### Density, formation energy and volume per atom for a set of crystals of space group P4/mmm

For 11 crystals of space group P4/mmm, the density, formation energy and volume per atom were calculated with PBEsol using GPAW 26.7.0. The results are given below. No calculation is involved in the mean atomic mass, which is determined by the formula. Some of these crystals exist only on paper, and calculations of this type do not tell whether all of them can be made.

```
crystal      mean atomic mass (u)  density (g/cm³)  formation energy (eV/atom)  volume per atom (Å³)
LaYIn2O6                       55              6.7                      −2.124                  13.7
CaLaSn6                       111              7.1                      −0.551                  26.0
Al3NiCu2                       44              5.9                      −0.361                  12.5
Ti2TaAl12Mo                    44              4.7                      −0.361                  15.4
Li4In2SbAs                     57              5.1                      −0.349                  18.6
TiZnCo6C2                      49              8.0                      −0.184                  10.2
GaNi3Hg2                      108             12.9                      −0.087                  13.9
AuSn                          158             12.4                      −0.070                  21.2
InCuAgAu                      121             12.2                      −0.065                  16.5
TlBi                          207             11.5                      −0.005                  29.8
In2PN                          69              6.9                       0.363                  16.6
```

The volume per atom and the mean atomic mass generally rise together across the table. The tendency does not hold for Ti2TaAl12Mo and LaYIn2O6. Although Ti2TaAl12Mo has the larger volume per atom, 15.4 Å³ compared with 13.7 Å³, its mean atomic mass of 44 u is lower than the 55 u of LaYIn2O6. At 29.8 Å³, the volume per atom of TlBi is the largest in the set. That of TiZnCo6C2, 10.2 Å³, is the smallest.